## Crystals that contain nitrogen and their calculated effective electron mass and mean nearest-neighbour distance

For 14 crystals that contain nitrogen, the effective electron mass and mean nearest-neighbour distance given below were obtained from rVV10 calculations performed with VASP. The mean atomic mass was obtained from the formula and not from the calculations.

| crystal | structure | electron mass (mₑ) | mean atomic mass (u) | mean nearest-neighbour distance (Å) |
|---|---|---|---|---|
| SiGe4SnN8 | R3m | 0.18 | 39.24 | 1.9388 |
| Ge2SnN4 | R3m | 0.09 | 45.71 | 2.0300 |
| H4CSN2 | P-42_1m | 1.74 | 9.51 | 1.1503 |
| HfSnN2F2 | P-4m2 | 0.32 | 60.53 | 2.1508 |
| H4CN2O | P-42_1m | 0.75 | 7.51 | 1.0862 |
| GaAl3N4 | P-43m | 0.29 | 25.84 | 1.9204 |
| Al2B2AsN3 | Pmm2 | 0.41 | 24.07 | 1.7000 |
| H4CN2O | P2_12_12 | 0.86 | 7.51 | 1.0842 |
| H4SeCN2 | P-42_1m | 1.78 | 15.38 | 1.1727 |
| H9C12S2NO | P2_1/c | 3.36 | 9.89 | 1.2131 |
| TaNbN2 | Imm2 | 0.50 | 75.47 | 2.2454 |
| H4C8N | P-1 | 2.20 | 8.78 | 1.1778 |
| Cu2C2SN2O | Pm | 0.93 | 28.40 | 1.4229 |
| H4SeCN2 | P2_12_12 | 1.23 | 15.38 | 1.1716 |

Among the crystals considered, TaNbN2 has the largest mean nearest-neighbour distance (2.2454 Å) and H4CN2O (P2_12_12) the smallest (1.0842 Å). For most of the crystals, a larger mean nearest-neighbour distance goes together with a higher mean atomic mass. An exception is H4C8N: its mean nearest-neighbour distance (1.1778 Å) is larger than that of H4SeCN2 (P2_12_12) (1.1716 Å), yet its mean atomic mass (8.78 u) is lower than that of H4SeCN2 (P2_12_12) (15.38 u).